Below are the band gap and ionisation energy of 9 films with (11-20) faces. These were computed, not measured. We used PBEsol as run in GPAW 26.7.0 with local orbitals. Before these calculations, the structures were relaxed with PBE.

| crystal | crystal structure | film | band gap (eV) | ionisation energy (eV) |
|---|---|---|---|---|
| AlGa2As2P(11-20) | P3m1 | 6.0 Å | 0.385 | 5.243 |
| GeSn3C2(11-20) | P3m1 | 3.8 Å | 0.553 | 4.702 |
| GaInSb2(11-20) | P3m1 | 6.8 Å | 0.576 | 4.827 |
| MnCdS2(11-20) | R3m | 4.1 Å | 0.713 | 4.855 |
| TlBiSe2(11-20) | R-3m | 8.6 Å | 1.141 | 4.604 |
| SrZn2Sb2(11-20) | P-3m1 | 4.6 Å | 1.276 | 4.378 |
| Al2SbAs(11-20) | P3m1 | 8.4 Å | 1.361 | 5.067 |
| MgCd2Te2Se(11-20) | P3m1 | 9.1 Å | 1.557 | 5.660 |
| Sc2Al5Ga3N10(11-20) | – | 8 Å, Sc at the surface | 2.298 | 4.418 |

The ionisation energy was highest for MgCd2Te2Se(11-20) (5.660 eV) and lowest for SrZn2Sb2(11-20) (4.378 eV). Knowing the band gap did not help to predict the ionisation energy here. The two were not clearly related.